Below are the minimum direct gaps for 20 crystals of space group P3m1, calculated with G0W0@PBE as implemented in ABINIT 10.8.3. These calculations start from structures that had already been relaxed with LDA. Unlike the other columns, the mean atomic mass is simply worked out from the formula.

```
crystal,mean atomic mass (u),minimum direct gap (eV)
Cd3Te2Se,111.9,0.985
In3AsP2,80.2,0.840
AlGaSbAs,73.3,0.828
Zn2TeS,72.6,1.023
AlGaSbP,62.4,0.762
GaBSbP,58.3,1.548
LaYO3,55.2,6.083
GaInN2,53.1,0.902
Mg2TeS,52.1,2.898
Ga2InN3,49.4,1.163
ScInN2,46.9,2.267
LaScO3,46.4,5.677
Ga2CS,45.9,2.207
Al2InP3,43.6,2.844
GaAlP2,39.7,2.514
Si3Ge,39.2,1.289
Al2GaP3,36.1,3.051
CaZnO2,34.4,3.106
Al2CS,24.5,3.156
LiBS2,20.5,2.517
```

The minimum direct gap is largest for LaYO3, at 6.083 eV, and smallest for AlGaSbP, at 0.762 eV. Crystals with a higher mean atomic mass tend to have a smaller minimum direct gap, though the trend is not strict.

The trend breaks for LaYO3 relative to Si3Ge, where a higher mean atomic mass (55.2 u rather than 39.2 u) comes with a minimum direct gap that is larger, namely 6.083 eV rather than 1.289 eV. LaScO3 versus LiBS2 breaks the pattern too. Although LaScO3 is the one with the higher mean atomic mass (46.4 u, where LiBS2 has 20.5 u), its minimum direct gap is larger, with 5.677 eV for LaScO3 compared with 2.517 eV for LiBS2. ScInN2 and LaScO3 have nearly the same mean atomic mass (46.9 u and 46.4 u), yet their minimum direct gap differs clearly, at 2.267 eV and 5.677 eV.